Here we compare surface energy and density of states near the Fermi level for 11 films that contain nitrogen. The values come from calculations with r2SCAN, run in the unnamed code.

| crystal | crystal structure | film | surface energy (J/m²) | DOS within 0.2 eV of the Fermi level (states/eV per atom) |
|---|---|---|---|---|
| Hf3CN2(001) | Immm | 14.5 Å | 2.703 | 0.335 |
| TiNbCN(11-20) | R3m | 7.7 Å | 3.099 | 0.391 |
| ZrV2CN2(11-20) | P3m1 | 6.1 Å | 2.262 | 0.443 |
| HfWN2(11-20) | P-6m2 | 8.7 Å | 2.647 | 0.459 |
| TaMoCN(11-20) | P-6m2 | 9.0 Å | 1.363 | 0.484 |
| TaNb2N3(010) | Amm2 | 7.4 Å | 3.266 | 0.491 |
| TiW2CN2(11-20) | P-6m2 | 8.6 Å | 3.505 | 0.497 |
| WMoN(110) | P2/m | 9.9 Å | 2.472 | 0.527 |
| BaN2(010) | C2/c | 4.4 Å | 0.730 | 0.555 |
| TiMoN(100) | Imma | 8.3 Å | 2.087 | 0.596 |
| Ti2N(001) | rutile | 6.0 Å | 2.868 | 0.937 |

- Compare the two ends. Ti2N(001) shows the highest density of states near the Fermi level, 0.937 states/eV per atom. Hf3CN2(001) shows the lowest density of states near the Fermi level, 0.335 states/eV per atom.
- In this table, surface energy and density of states near the Fermi level show no clear relation.
- Of the crystals listed, 5 contain carbon. On average their density of states near the Fermi level is 0.430 states/eV per atom, against 0.594 states/eV per atom for the rest.